**Transverse speed of sound, Poisson's ratio, bulk modulus and minimum optical phonon frequency for a set of crystals of space group Pmn2_1 that contain silicon**

The following values of transverse speed of sound, Poisson's ratio, bulk modulus and minimum optical phonon frequency were computed for 10 crystals of space group Pmn2_1 that contain silicon. All calculations were performed with SevenNet-l3i5 in SevenNet 0.13.0.

```
crystal	transverse speed of sound (km/s)	Poisson's ratio	bulk modulus (GPa)	min. optical phonon at Γ (cm⁻¹)
Li2ZnSiS4	2.74	0.31	43.08	70.79
Cu2HgSiTe4	1.65	0.33	44.28	27.25
ZnAg2SiS4	2.02	0.37	58.74	31.88
ZrNiSi2	2.57	0.37	132.79	92.09
Pd2SiGe	1.91	0.40	136.56	62.09
Ni2SiGe	2.55	0.37	157.96	116.49
Ti2Ni2SiGe	3.08	0.33	161.67	111.18
TiMoSi2	3.32	0.34	169.71	102.96
Ti2NiPtSi2	2.90	0.33	174.99	88.36
TiSiO4	5.60	0.26	222.72	129.20
```

The minimum optical phonon frequency ranges from 27.25 cm⁻¹ for Cu2HgSiTe4 to 129.20 cm⁻¹ for TiSiO4. Crystals with a higher transverse speed of sound are generally found to have a higher minimum optical phonon frequency as well, although the trend is not followed in every case. An exception to this is found in Ti2NiPtSi2 and Ni2SiGe. The transverse speed of sound of Ti2NiPtSi2 is higher (2.90 km/s against 2.55 km/s), yet its minimum optical phonon frequency is lower, at 88.36 cm⁻¹ compared with 116.49 cm⁻¹.